**Change in volume per atom and distance to the site's neighbours of point defects in crystals that contain tungsten, calculated values**

The following table gives change in volume per atom and distance to the site's neighbours for 9 point defects in crystals that contain tungsten. The values were obtained from GFN1-xTB calculations performed with tblite.

```
crystal,crystal structure,defect,change in volume (%),mean distance to neighbours (Å)
WSeS,Pm,25% Bi,4.780,2.895
WMoSe4,Pmma,"I-doped, cell of 24 atoms",4.004,2.952
Ti5WC6,C2/m,"B-doped, cell of 36 atoms",0.901,2.167
NbWMo2S8,P3m1,"Sc-doped, cell of 36 atoms",0.498,2.472
W3MoSe4S4,P-6m2,"Cl-doped, cell of 36 atoms",0.230,2.781
WMoSe2S2,P-3m1,"Ta-doped, cell of 36 atoms",-0.536,2.491
W,bcc,"Cr-doped, cell of 32 atoms",-0.885,2.784
WMoS4,P-6m2,6.25% P,-1.192,2.500
WS2,P6_3/mmc,"As-doped, cell of 24 atoms",-2.296,2.522
```

For these crystals, change in volume per atom and distance to the site's neighbours vary largely independently of one another.